The table below lists the Fermi velocity, elastic constant C11, bulk modulus and maximum zone-centre phonon frequency without LO shift of 6 crystals of three elements. All values were calculated with r2SCAN in the unnamed plane-wave code.

| crystal | structure | mean Fermi velocity (×10⁵ m/s) | C11 (GPa) | bulk modulus (GPa) | max. phonon at Γ, no LO shift (cm⁻¹) |
|---|---|---|---|---|---|
| HfWN2 | P-6m2 | 2.864 | 604.8 | 314.6 | 606.9 |
| Al2RhMo | P4/mmm | 6.096 | 349.7 | 193.6 | 398.5 |
| Mo2SiP | P-6m2 | 4.499 | 320.0 | 217.8 | 445.3 |
| NbCu2Ir | P4/mmm | 3.680 | 283.4 | 208.4 | 236.7 |
| Nb2CuRu | I4/mmm | 4.621 | 224.5 | 210.7 | 246.6 |
| Al2CuRh | P3m1 | 5.916 | 212.1 | 139.1 | 377.4 |

As a rule, crystals with a higher maximum zone-centre phonon frequency without LO shift also have a higher elastic constant C11, though the tendency is not strict. One exception is Al2CuRh. Its maximum zone-centre phonon frequency without LO shift is higher than that of NbCu2Ir (377.4 cm⁻¹ against 236.7 cm⁻¹), yet its elastic constant C11 is lower (212.1 GPa against 283.4 GPa). Of the crystals listed, HfWN2 has the highest maximum zone-centre phonon frequency without LO shift, at 606.9 cm⁻¹, and NbCu2Ir has the lowest maximum zone-centre phonon frequency without LO shift, at 236.7 cm⁻¹. For the 3 crystals that contain copper, the mean maximum zone-centre phonon frequency without LO shift comes to 286.9 cm⁻¹. The remaining crystals give a mean of 483.6 cm⁻¹.